**Computed gap between filled and empty levels and defect formation energy across tellurium vacancies**

For 9 tellurium vacancies, the gap between filled and empty levels and defect formation energy were calculated with rev-vdW-DF2, using Quantum ESPRESSO, and the results are collected in the table.

```
crystal	crystal structure	defect	gap between filled and empty levels (eV)	defect formation energy (eV)
WMoTe2Se2	P-6m2	Te vacancy, cell of 23 atoms	0.23	2.3
MoTeSe	P3m1	Te vacancy (site 1 of 4), cell of 35 atoms	0.02	2.4
Mo4Te7Se	Pm	Te vacancy (site 7 of 7), cell of 23 atoms	0.04	2.9
Sb2Te2Se	P-1	Te vacancy (site 1 of 3), cell of 29 atoms	0.17	1.3
SnBiSbTe4	R3m	Te vacancy (next to 3 Sb and 3 Sn), cell of 27 atoms	0.15	2.0
Ge2Sb2Te5	P-3m1	Te vacancy (next to 3 Ge and 3 Sb), cell of 35 atoms	0.00	2.0
Sc2Ge2Te5	P-3m1	Te vacancy (next to 6 Ge), cell of 35 atoms	0.30	2.4
Ge2Bi2Te5	P-3m1	Te vacancy (next to 6 Ge), cell of 35 atoms	0.00	2.3
W3MoTe4S4	P3m1	Te vacancy (site 3 of 4), cell of 35 atoms	0.00	2.0
```

Sorting by gap between filled and empty levels does not put the defect formation energy values into any recognisable order. Each defect is taken as neutral, and any atom added or removed is exchanged with the pure element.